# Minimum direct gap, static permittivity and electronic permittivity across a set of crystals that contain aluminium

Using VASP with PBEsol, the minimum direct gap, static permittivity and electronic permittivity were calculated for 13 crystals that contain aluminium. The table below shows what came out.

\begin{tabular}{lrrr}
\hline
crystal & minimum direct gap (eV) & static relative permittivity & electronic relative permittivity \\
\hline
Na2AlH4ClO4 (P4/nmm) & 4.47 & 5.7 & 2.42 \\
RbAlC2O6 (R-3) & 4.91 & 6.1 & 2.61 \\
MgZnAl4O8 (F-43m) & 4.42 & 8.5 & 3.27 \\
ZnAlGaS4 (I-4) & 2.85 & 8.6 & 5.77 \\
KAlTe2 (I4/mcm) & 1.71 & 9.8 & 6.66 \\
YAl3N4 (Cm) & 2.99 & 10.8 & 5.52 \\
YAl2Ga3N6 (P-4m2) & 1.73 & 11.3 & 6.00 \\
Al2InBN4 (P-42m) & 1.98 & 11.4 & 5.92 \\
Al2InP3 (Imm2) & 1.55 & 11.6 & 9.09 \\
Al2GaInP4 (Pmm2) & 1.52 & 11.9 & 9.58 \\
Al5GaAs6 (Pmm2) & 1.32 & 12.2 & 10.19 \\
ScAl2InO6 (P-3m1) & 3.09 & 13.3 & 4.03 \\
La2AlGaO6 (P4/mmm) & 3.53 & 62.2 & 4.90 \\
\hline
\end{tabular}

Comparing any two crystals in the table, the one with the higher electronic permittivity will usually have the smaller minimum direct gap. This is a general pattern rather than a rule without exceptions. RbAlC2O6 does not follow this pattern. Its electronic permittivity of 2.61 is higher than the 2.42 of Na2AlH4ClO4, yet its minimum direct gap, 4.91 eV, is larger than that of Na2AlH4ClO4 (4.47 eV).

The minimum direct gap spans a range from 1.32 eV for Al5GaAs6 up to 4.91 eV for RbAlC2O6. These are the smallest and largest values in the table. On average, the minimum direct gap is 4.08 eV for the 5 crystals that contain oxygen and 1.96 eV for all the others.